Computed density and formation energy for a set of crystals of three elements

The table contains 10 crystals of three elements. For each crystal it shows the density and formation energy, calculated with r2SCAN+SOC in the unnamed plane-wave code.

| crystal | structure | density (g/cm³) | formation energy (eV/atom) |
|---|---|---|---|
| Ti2TaW5 | I4/mmm | 15.449 | 0.0039 |
| Si2SnC5 | P3m1 | 4.452 | 0.8202 |
| InCuTe2 | R-3m | 7.231 | -0.1706 |
| Y3Mg2Zn | P-3m1 | 4.071 | -0.1916 |
| Zn2HgSe3 | I2_12_12_1 | 7.054 | -0.5010 |
| In2CuIr | P4/mmm | 11.993 | 0.0050 |
| Zn2InN | R-3m | 7.181 | 0.1407 |
| Th2AlH4 | I4/mcm | 8.682 | -0.5142 |
| WMo7N8 | P3m1 | 9.985 | -0.4801 |
| ZnHgSe2 | P6_3mc | 6.814 | -0.5327 |

In this table, the formation energy and the density show no clear relation. Among these crystals, the density ranges from 4.071 g/cm³ for Y3Mg2Zn to 15.449 g/cm³ for Ti2TaW5. If we take the 4 crystals that contain zinc, their average density is 6.280 g/cm³. The remaining crystals average 9.632 g/cm³.